Band gap and formation energy of crystals of space group Cmmm that contain fluorine: calculated values

In the table that follows, 6 crystals of space group Cmmm that contain fluorine are listed together with their band gap and formation energy. These values were not measured but calculated, with LDA in VASP.

| crystal | band gap (eV) | formation energy (eV/atom) |
|---|---|---|
| ZnPbF4 | 3.2 | -2.418 |
| K2WSnF12 | 2.2 | -2.845 |
| ZnCdF4 | 2.8 | -2.387 |
| ZnCuF4 | 0.0 | -2.061 |
| ZnHgF4 | 1.1 | -1.991 |
| MgZnF4 | 4.8 | -3.163 |

In most cases, a crystal with a larger band gap than another had a lower formation energy. An exception was found in ZnPbF4 and K2WSnF12. Although the band gap was larger for ZnPbF4 (3.2 eV) than for K2WSnF12 (2.2 eV), the formation energy of ZnPbF4 was higher: -2.418 eV/atom against -2.845 eV/atom. The values of the formation energy spanned the range between MgZnF4, with -3.163 eV/atom, and ZnHgF4, with -1.991 eV/atom.